For 9 crystals of space group I-4m2 that contain oxygen, the elastic constant C11, lattice parameter c and formation energy were calculated with r2SCAN, using VASP. The results are collected in the following table.

```
crystal     C11 (GPa)  c (Å)  formation energy (eV/atom)
ZrSiGeSnO8      367.4   6.14                      −2.581
SiGeSn2O8       379.8   6.22                      −2.023
LaNbGe2O8       310.4   6.25                      −2.467
Zr2SiGeO8       393.3   6.14                      −3.141
Ti2SiGeO8       383.8   6.08                      −2.765
ZrHfSiGeO8      407.8   6.12                      −3.168
LaNbSiGeO8      296.9   6.12                      −2.754
LaNbSi2O8       341.4   6.00                      −3.069
Hf2SiGeO8       427.5   6.11                      −3.198
```

The elastic constant C11 ranged from 296.9 GPa for LaNbSiGeO8 to 427.5 GPa for Hf2SiGeO8. As a tendency, the elastic constant C11 decreased across the table as the formation energy increased.

This did not hold for SiGeSn2O8 and LaNbSiGeO8. The formation energy of SiGeSn2O8 was higher (−2.023 eV/atom against −2.754 eV/atom), while its elastic constant C11 was higher (379.8 GPa against 296.9 GPa). The series Ti2SiGeO8 383.8 GPa, Zr2SiGeO8 393.3 GPa, Hf2SiGeO8 427.5 GPa showed a steady rise of the elastic constant C11 as one element was replaced by the next one down its group.

These calculations said nothing about whether all the crystals could actually be made, and several existed only on paper.